Computed minimum optical phonon frequency and mean nearest-neighbour distance of selected crystals that contain selenium

Below are the minimum optical phonon frequency and mean nearest-neighbour distance of 9 crystals that contain selenium. They were calculated, not measured. The method was PET-OMat-S, and the program was UPET.

```
crystal,structure,min. optical phonon at Γ (cm⁻¹),mean nearest-neighbour distance (Å)
MnAl4HgSe8,F-43m,54.9,2.57
ZnHg2Se3,C2,29.0,2.52
Al4HgAs4Se,R3m,28.0,2.48
Cd4TeSeS2,P3m1,26.3,2.63
ZnCd5Se4S2,P3m1,23.9,2.59
CdPbSeS,Cm,17.8,2.67
Zn4TeSe3,Pm-3m,-71.6,2.75
Zn2Sn2TeSe3,Pmmm,-87.0,2.84
La2TiAlSe6,Fm-3m,-104.9,2.67
```

The largest mean nearest-neighbour distance in the table belongs to Zn2Sn2TeSe3, with 2.84 Å. The smallest belongs to Al4HgAs4Se, with 2.48 Å. In most pairs of crystals, the one with the higher minimum optical phonon frequency has the smaller mean nearest-neighbour distance. Compare MnAl4HgSe8 with Al4HgAs4Se. MnAl4HgSe8 has the higher minimum optical phonon frequency of the two, 54.9 cm⁻¹ against 28.0 cm⁻¹. Its mean nearest-neighbour distance is still larger, 2.57 Å against 2.48 Å. This pair is an exception. The phonon table lists imaginary frequencies as negative numbers. Each such entry shows that the structure is not stable in this form.